### Gap between filled and empty levels and outward shift of the neighbours across point defects in crystals that contain tellurium

The table lists gap between filled and empty levels and outward shift of the neighbours for 14 point defects in crystals that contain tellurium. All values were calculated with r2SCAN in VASP 6.6.1.

| crystal | crystal structure | defect | gap between filled and empty levels (eV) | mean outward shift of neighbours (Å) |
|---|---|---|---|---|
| KInTe2 | I4/mcm | In vacancy, cell of 31 atoms | 0.000 | 0.29 |
| Cd2TeSe | R3m | Te-on-Se antisite, cell of 28 atoms | 0.756 | 0.14 |
| BiSbTe3 | – | Bi-on-Sb antisite, sheet, cell of 20 atoms | 1.100 | 0.05 |
| Pb4TeSe2S | C2/m | S vacancy, cell of 31 atoms | 0.381 | -0.01 |
| Cd5Te4Se | R3m | Cd vacancy (site 3 of 5), cell of 29 atoms | 0.000 | -0.04 |
| GeSn2Te2Se | P3m1 | Ge-on-Sn antisite (next to 6 Te), cell of 24 atoms | 0.450 | -0.06 |
| WTeSe | – | Te vacancy, sheet, cell of 35 atoms | 1.186 | -0.11 |
| LiInTe2 | I-42d | Li vacancy, cell of 31 atoms | 0.000 | -0.14 |
| GeSb2Te4 | – | Ge vacancy, sheet, cell of 27 atoms | 0.000 | -0.14 |
| Ga4TeSeS2 | – | S vacancy (site 1 of 2), sheet, cell of 31 atoms | 1.119 | -0.16 |
| Mg2Cd2Te3S | Pmm2 | S vacancy, cell of 31 atoms | 1.673 | -0.22 |
| Cs2TeCl6 | Fm-3m | Cl vacancy, cell of 35 atoms | 1.024 | -0.24 |
| Cd5Te4S | R3m | Cd vacancy (site 4 of 5), cell of 29 atoms | 0.000 | -0.26 |
| CdHg3Te4 | P-43m | Te vacancy, cell of 31 atoms | 0.519 | -0.45 |

The gap between filled and empty levels and the outward shift of the neighbours show no clear relation in this table.